## Density of states near the Fermi level, volume per atom, density and formation energy of crystals of two elements

Listed are 10 crystals of two elements and their density of states near the Fermi level, volume per atom, density and formation energy. The calculations used PBE+rVV10L and were carried out in VASP 6.6.1.

| crystal | structure | DOS within 0.2 eV of the Fermi level (states/eV per atom) | volume per atom (Å³) | density (g/cm³) | formation energy (eV/atom) |
|---|---|---|---|---|---|
| GeP3 | R-3m | 0.2 | 17.9 | 3.8 | -0.0315 |
| NbSi2 | P6/mmm | 0.5 | 14.9 | 5.5 | -0.1046 |
| YGa2 | P6/mmm | 0.4 | 20.8 | 6.1 | -0.6824 |
| InSe | NiAs type | 0.4 | 25.6 | 6.3 | -0.4159 |
| Sn4As | I4/mmm | 0.6 | 25.5 | 7.2 | 0.0169 |
| MoN | I4/mmm | 0.5 | 11.7 | 7.8 | -0.2405 |
| SnC | rock salt | 0.4 | 13.7 | 7.9 | 1.1495 |
| InN | rock salt | 0.0 | 12.9 | 8.3 | 0.1967 |
| Pb4As | I4/mmm | 0.5 | 29.0 | 10.4 | 0.0323 |
| Bi4As | I4/mmm | 0.7 | 28.6 | 10.6 | 0.1368 |

Where the formation energy is higher, the density is mostly higher too. Compare GeP3 with InSe. With -0.0315 eV/atom against -0.4159 eV/atom, GeP3 has the higher formation energy. Its density, however, is lower, at 3.8 g/cm³ against 6.3 g/cm³.

Likewise, SnC has a higher formation energy than Pb4As (1.1495 eV/atom against 0.0323 eV/atom), while its density is lower (7.9 g/cm³ against 10.4 g/cm³). Taken as a group, the 3 crystals that contain arsenic have a mean density of 9.4 g/cm³. The remaining crystals have a mean of 6.5 g/cm³.